The table below collects the minimum direct gap, electron affinity and ionisation energy of 11 films that contain tellurium, all of which were calculated at the PBE level with VASP. Structural relaxation preceded the calculations and was performed with PBEsol.

```
crystal             crystal structure                    film  minimum direct gap (eV)  electron affinity (eV)  ionisation energy (eV)
RbAuTe(001)                      Pmma                   7.2 Å                    1.262                    2.35                   3.608
Mg2Zn2TeSe3(11-20)                  –  8 Å, Te at the surface                    2.223                    3.54                   5.765
Sc2TeSeO(11-20)                   R3m                   5.5 Å                    1.447                    3.69                   5.045
SnTe(001)                   rock salt                   9.4 Å                    0.217                    3.81                   4.029
ScGe2SbTe5(010)                    Cm                  11.9 Å                    0.849                    3.86                   4.670
Pb3Te2S(100)                   I4/mmm                   8.9 Å                    0.790                    3.95                   4.666
HgTe(110)                 zinc blende                   6.9 Å                    0.762                    4.07                   4.836
Cd2HgTe2Se(11-20)                P3m1                   9.0 Å                    1.083                    4.14                   5.223
InTe(010)                        C2/m                   8.9 Å                    0.703                    4.40                   4.950
Pb4TeSe2S(100)                   C2/m                  21.3 Å                    0.679                    4.46                   5.064
AlAgTe2(11-20)                   P3m1                   6.6 Å                    0.626                    4.61                   5.127
```

The largest minimum direct gap in the set belongs to Mg2Zn2TeSe3(11-20) (2.223 eV), and the smallest to SnTe(001) (0.217 eV). Taken together, the entries show the electron affinity falling as the minimum direct gap grows in most cases, so that a larger minimum direct gap mostly goes with a smaller electron affinity. One pair that goes against it is Cd2HgTe2Se(11-20) and SnTe(001). Although Cd2HgTe2Se(11-20) has the larger minimum direct gap, 1.083 eV compared with 0.217 eV, its electron affinity of 4.14 eV is larger than the 3.81 eV of SnTe(001). Averaged over the 4 crystals that contain selenium, the minimum direct gap is 1.358 eV, while the other crystals average 0.744 eV.